Values of net spin moment per atom, mean nearest-neighbour distance and density for 12 crystals of three elements are given below. They were computed with Quantum ESPRESSO using PBE. The mean atomic mass is not a calculated result. It follows from the chemical formula.

```
crystal  structure  mean atomic mass (u)  net moment per atom (μB)  mean nearest-neighbour distance (Å)  density (g/cm³)
Li6CoO4   P4_2/nmc                  15.0                       0.3                               1.9366            2.732
MnCoAs2     Pmn2_1                  65.9                       0.3                               2.3447            7.874
VPO4           I-4                  24.3                       0.3                               1.6086            2.318
TlCo2S2     I4/mmm                  77.3                       0.4                               2.4392            7.064
HfCrC2        R-3m                  63.6                       0.4                               2.1620            9.977
Cr3GeO8       Pmmm                  29.7                       0.5                               1.9074            5.087
ZrCrS2        Pmm2                  51.8                       0.5                               2.5297            5.351
MnPd2Sb    Heusler                  97.4                       1.1                               2.8033            9.536
HfFe2O4     spinel                  50.6                       1.1                               2.0198            7.026
Mn2SbAs      P-6m2                  76.6                       1.5                               2.6054            7.018
Mn3IrN       Pm-3m                  74.2                       1.8                               2.1124           10.372
Fe6PtGe     P4/mmm                  75.3                       1.8                               2.5564           10.033
```

Mean nearest-neighbour distance and mean atomic mass tend to rise together across the table. ZrCrS2 and Mn3IrN do not follow this tendency. The mean nearest-neighbour distance of ZrCrS2 is larger (2.5297 Å vs. 2.1124 Å), yet its mean atomic mass is lower than that of Mn3IrN (51.8 u vs. 74.2 u).